For a first look at crystals of space group I4/mmm that contain phosphorus, the table shows the elastic constant C13, density, elastic constant C33 and elastic constant C12 of 7 of them, as calculated with PBEsol in Quantum ESPRESSO.

| crystal | C13 (GPa) | density (g/cm³) | C33 (GPa) | C12 (GPa) |
|---|---|---|---|---|
| YRu2P2 | 102.7 | 7.69 | 275.86 | 135.56 |
| LaNi2P2 | 96.8 | 7.08 | 181.13 | 79.24 |
| CaRu2P2 | 57.4 | 6.46 | 142.76 | 116.38 |
| BaRh2P2 | 59.6 | 7.00 | 122.53 | 78.30 |
| BaFe2P2 | 65.1 | 5.99 | 118.85 | 68.37 |
| Ca2ZnP2 | 9.3 | 2.76 | 114.19 | 31.83 |
| SrRh2P2 | 65.5 | 6.62 | 96.09 | 83.68 |

Of all the crystals in the table, YRu2P2 has the highest density, 7.69 g/cm³, and Ca2ZnP2 has the lowest, 2.76 g/cm³. As a general tendency, the density is higher where the elastic constant C13 is higher. Here is one case that does not fit: the elastic constant C13 is 65.1 GPa for BaFe2P2 and 57.4 GPa for CaRu2P2, while the density is 5.99 g/cm³ for BaFe2P2 and 6.46 g/cm³ for CaRu2P2, so BaFe2P2 has the lower density of the two.